This page collects 8 crystals that contain chlorine together with their band gap, Poisson's ratio and volume per atom, which we calculated with PBE+D3(BJ) using VASP 6.6.1. The mean atomic mass in the table was not calculated but simply worked out from each formula.

```
crystal,structure,band gap (eV),mean atomic mass (u),Poisson's ratio,volume per atom (Å³)
Cd2I3Cl,R-3m,1.900,106.83,0.291,33.54
BiSbI3Cl3,P3,2.176,102.22,0.269,35.99
Bi4BrCl3O4,I4mm,2.473,90.51,0.259,19.26
ZrHfCl8,P2,3.613,55.33,0.264,27.41
HfTiN2Cl2,Pmm2,0.970,54.21,0.201,17.84
BeBrCl,Pccm,5.487,41.46,0.234,24.28
ZrTiN2Cl2,Pmm2,1.013,39.67,0.204,18.04
AlGaCl6,C2,3.721,38.68,0.269,22.82
```

The highest Poisson's ratio in the table belongs to Cd2I3Cl (0.291), and the lowest to HfTiN2Cl2 (0.201). As a rule of thumb for this table, a larger volume per atom goes along with a higher Poisson's ratio, though not in every case. ZrHfCl8 and AlGaCl6 break the pattern: ZrHfCl8 has the larger volume per atom of the two (27.41 Å³ versus 22.82 Å³), and still its Poisson's ratio (0.264) is lower than that of AlGaCl6 (0.269). The calculations cannot confirm that all of these crystals can be produced, and some of them have so far existed only on paper.